We calculated the change in volume per atom and distance to the site's neighbours of 6 point defects in crystals that contain aluminium. The method was SOGGA. The program was VASP 6.6.1. The results are collected in the table below.

| crystal | crystal structure | defect | change in volume (%) | mean distance to neighbours (Å) |
|---|---|---|---|---|
| Ti4AlN3 | P6_3/mmc | 12.5% In | 0.533 | 2.9077 |
| TiAl | P4/mmm | Hf-doped, cell of 32 atoms | 1.049 | 2.8552 |
| AlPt3 | Cu3Au type | Cd-doped, cell of 32 atoms | 1.116 | 2.7904 |
| Al6CoRh2Ru3 | Cmmm | Pt-doped, cell of 48 atoms | 0.756 | 2.6155 |
| AlAg2BS4 | I-4 | Ga-doped, cell of 40 atoms | 2.663 | 2.2549 |
| AlCuO2 | P6_3/mmc | 12.5% Pb | 7.834 | 2.1972 |

Now compare the distance to the site's neighbours with the change in volume per atom. Crystals with a larger distance to the site's neighbours mostly have a smaller change in volume per atom. This is a tendency, not a strict rule. Take Hf-doped TiAl and Pt-doped Al6CoRh2Ru3 as a counterexample. Their distance to the site's neighbours values are 2.8552 Å and 2.6155 Å. Their change in volume per atom values are 1.049 % and 0.756 %. So Hf-doped TiAl has the larger distance to the site's neighbours, but its change in volume per atom is larger.